Each row of the table below is one of 10 point defects in crystals that contain gallium. The columns give the maximum gap near the Fermi level, change in volume per atom and distance to the site's neighbours, which we calculated with PBEsol in the unnamed code.

| crystal | crystal structure | defect | max. gap near the Fermi level (eV) | change in volume (%) | mean distance to neighbours (Å) |
|---|---|---|---|---|---|
| GaP | zinc blende | 12.5% Na | 0.99 | 0.649 | 2.77 |
| AlGaAsP | Pm | Sb-doped, cell of 48 atoms | 1.06 | 1.464 | 2.59 |
| Ga2CdS4 | I-4 | P-doped, cell of 35 atoms | 1.21 | 0.465 | 2.38 |
| Al5GaAs2P4 | P3m1 | 5% Zn | 0.88 | -0.212 | 2.40 |
| Al2GaInO6 | R3 | Sn-doped, cell of 40 atoms | 2.57 | 3.888 | 2.09 |
| GaAs | wurtzite | Bi-doped, cell of 48 atoms | 0.28 | 1.392 | 2.65 |
| Zn2GaCuS4 | I-42m | Al-doped, cell of 32 atoms | 1.21 | 1.411 | 2.29 |
| GaIn3P4 | Amm2 | Al-doped, cell of 32 atoms | 0.69 | 0.034 | 2.41 |
| GaCuTe2 | I-42d | Al-doped, cell of 40 atoms | 0.40 | 0.060 | 2.64 |
| GaInF6 | R-3 | Si-doped, cell of 32 atoms | 4.14 | -0.152 | 1.72 |

As a rule, a larger maximum gap near the Fermi level went along with a smaller distance to the site's neighbours in this table. The rule was a tendency, and it had exceptions. Not all crystals followed this. Compared with Al-doped GaIn3P4, GaP with 12.5% Na had a larger maximum gap near the Fermi level, 0.99 eV against 0.69 eV, and still a larger distance to the site's neighbours, 2.77 Å against 2.41 Å. The mean maximum gap near the Fermi level was 2.47 eV for the 3 crystals that contain indium and 0.86 eV for all the others. Of all the crystals, Si-doped GaInF6 had the largest maximum gap near the Fermi level (4.14 eV), while Bi-doped GaAs had the smallest (0.28 eV).